**Crystals that contain scandium: calculated minimum direct gaps**

For 10 crystals that contain scandium, the following table gives the minimum direct gaps. These values come from calculations with RPBE, carried out in Quantum ESPRESSO. Before these calculations, the crystal structures had been relaxed with a different method, namely PBEsol. The column for mean atomic mass stands apart from the rest, because it is determined by the formula rather than obtained from the calculations.

\begin{tabular}{lrrr}
\hline
crystal & structure & minimum direct gap (eV) & mean atomic mass (u) \\
\hline
Na2LiScF6 & Fm-3m & 6.57 & 21 \\
YScAl2N4 & P2/m & 0.77 & 30 \\
Sc6InN7 & R-3m & 1.22 & 34 \\
CuScO2 & R-3m & 2.25 & 35 \\
Y2ScAlN4 & R3m & 1.21 & 38 \\
Sr2ScNbO6 & P4/mmm & 1.00 & 41 \\
Y2ScGaN4 & R3m & 1.44 & 44 \\
YSc2InN4 & R-3m & 1.63 & 44 \\
Y2ScInN4 & R3m & 1.56 & 49 \\
Sc2AgAuO4 & P-6m2 & 2.09 & 57 \\
\hline
\end{tabular}

The minimum direct gap does not appear to follow the mean atomic mass in any clear way for these crystals. A clear group trend appears in Y2ScAlN4 1.21 eV, Y2ScGaN4 1.44 eV, Y2ScInN4 1.56 eV: as one element is exchanged for its heavier neighbour in the same group, the minimum direct gap grows at every step. Among the crystals in the table, 6 contain nitrogen. Their mean minimum direct gap is 1.30 eV, whereas the mean for the others is 2.98 eV.

Whether all of these crystals can be made is not something calculations of this kind can show, and a number of them exist only on paper.